# Crystals of space group Imm2: band gaps

We ran SCAN calculations in VASP 6.6.1 on 11 crystals of space group Imm2, and what you see in the table are the resulting band gaps. The structures weren't relaxed again. They had been relaxed with PBEsol before. You get the mean atomic mass straight from the formula, so it isn't a calculated result.

```
crystal	mean atomic mass (u)	band gap (eV)
NaLiC2	13.49	3.7
ScAlInN3	38.13	2.4
Al2Ga2InP5	46.31	1.7
B3P2N	18.06	0.9
Al3P2N	26.15	0.7
Ga3P2N	47.52	0.6
HfTiNbN3	60.21	0.0
LiAgB2C2	26.74	0.0
VNiPt	101.57	0.0
In2BAsN2	57.23	0.0
In3P2N	70.07	0.0
```

Now compare mean atomic mass with band gap: crystals with a higher mean atomic mass mostly have a smaller band gap. Against the trend, Ga3P2N has a higher mean atomic mass than LiAgB2C2, 47.52 u against 26.74 u, and a band gap that is larger, 0.6 eV against 0.0 eV. If we go down the group in the series B3P2N 0.9 eV, Al3P2N 0.7 eV, Ga3P2N 0.6 eV, In3P2N 0.0 eV, the band gap keeps falling.